Exercise: Young's modulus and maximum zone-centre phonon frequency without LO shift across crystals of space group P2/m

In this exercise we work with 13 crystals of space group P2/m, whose Young's modulus and maximum zone-centre phonon frequency without LO shift were computed at the PET-OMAD-S level in UPET 0.3.1.

\begin{tabular}{lrr}
\hline
crystal & Young's modulus (GPa) & max. phonon at Γ, no LO shift (cm⁻¹) \\
\hline
PtSnO4 & 227.4 & 740 \\
ZrW3O8 & 282.0 & 725 \\
Y6ScAlN8 & 273.0 & 605 \\
Li2ScTaS4 & 104.5 & 383 \\
Al2CuAu & 131.0 & 359 \\
Li2ScTaSe4 & 86.6 & 335 \\
Li2ScTaTe4 & 68.5 & 297 \\
Cu3AuGe4 & 63.7 & 275 \\
TiNbMo2 & 135.5 & 263 \\
Zn3Ga3Pt4 & 116.5 & 240 \\
ZrPd2PtGe2 & 64.4 & 234 \\
Cu3AuSb4 & 72.6 & 223 \\
Sn6Te5Se & 56.3 & 133 \\
\hline
\end{tabular}

- At the top of the range stands ZrW3O8, with a Young's modulus of 282.0 GPa. At the bottom stands Sn6Te5Se, with 56.3 GPa.
- As a rule, though not without exceptions, a higher maximum zone-centre phonon frequency without LO shift goes together with a higher Young's modulus in this table.
- Compare Li2ScTaS4 with TiNbMo2. With 383 cm⁻¹ against 263 cm⁻¹, Li2ScTaS4 has the higher maximum zone-centre phonon frequency without LO shift, and still its Young's modulus is lower: 104.5 GPa against 135.5 GPa.
- Another exception appears with Li2ScTaTe4 and Zn3Ga3Pt4: Li2ScTaTe4 has the higher maximum zone-centre phonon frequency without LO shift (297 cm⁻¹ against 240 cm⁻¹), yet its Young's modulus is lower than that of Zn3Ga3Pt4 (68.5 GPa against 116.5 GPa).